The table lists the electron affinity, band gap and ionisation energy of 6 films that contain oxygen, as calculated with HSE06@PBE in GPAW. The crystal structures were relaxed beforehand with PBE.

```
crystal,crystal structure,film,electron affinity (eV),band gap (eV),ionisation energy (eV)
Mg3Zn2Sn3O8(100),–,"8 Å, Sn at the surface",2.9,2.08,4.953
GeSnO4(001),P2_1/c,5.1 Å,6.1,2.65,8.768
Mg3ZnO4(11-20),P3m1,4.9 Å,2.9,3.90,6.753
MoPbO4(001),I4_1/a,6.2 Å,3.5,4.58,8.115
Al2O3(010),Pnnm,19.4 Å,3.9,4.96,8.820
ZrO2(100),I4_1/amd,6.0 Å,2.2,5.53,7.739
```

Where the electron affinity is larger, the ionisation energy is, as a rule, higher too. Against this trend, the ionisation energy of Mg3Zn2Sn3O8(100) (4.953 eV) is lower than that of ZrO2(100) (7.739 eV), even though the electron affinity of Mg3Zn2Sn3O8(100) (2.9 eV) is larger than that of ZrO2(100) (2.2 eV). The electron affinity ranges from 2.2 eV for ZrO2(100) to 6.1 eV for GeSnO4(001).